Lattice parameter a, elastic constant C11 and elastic constant C44 of crystals of space group P-3m1

The lattice parameter a, elastic constant C11 and elastic constant C44 shown for the following 6 crystals of space group P-3m1 were obtained by calculation, with revPBE as the method and SIESTA 5.4.2 as the code. Unlike the other columns, the mean atomic mass is taken from the formula, not calculated.

```
crystal    a (Å)  C11 (GPa)  C44 (GPa)  mean atomic mass (u)
ScAlAg2O4  3.099      205.8       12.6                  44.0
YIn2N3     3.436      281.5       69.0                  60.1
YSc2N3     3.308      353.8      126.8                  36.8
RuMoN2     2.912      390.3      146.3                  56.3
TiMoN2     2.880      511.2      233.0                  43.0
AlMoN2     2.862      539.2      177.5                  37.7
```

The highest elastic constant C44 in the table belongs to TiMoN2, at 233.0 GPa, and the lowest to ScAlAg2O4, at 12.6 GPa. On the whole, the elastic constant C11 and the elastic constant C44 rise together: a higher elastic constant C11 mostly goes with a higher elastic constant C44. The trend does not hold for AlMoN2 and TiMoN2. Although AlMoN2 has a higher elastic constant C11 (539.2 GPa versus 511.2 GPa), its elastic constant C44 is lower, at 177.5 GPa compared with 233.0 GPa.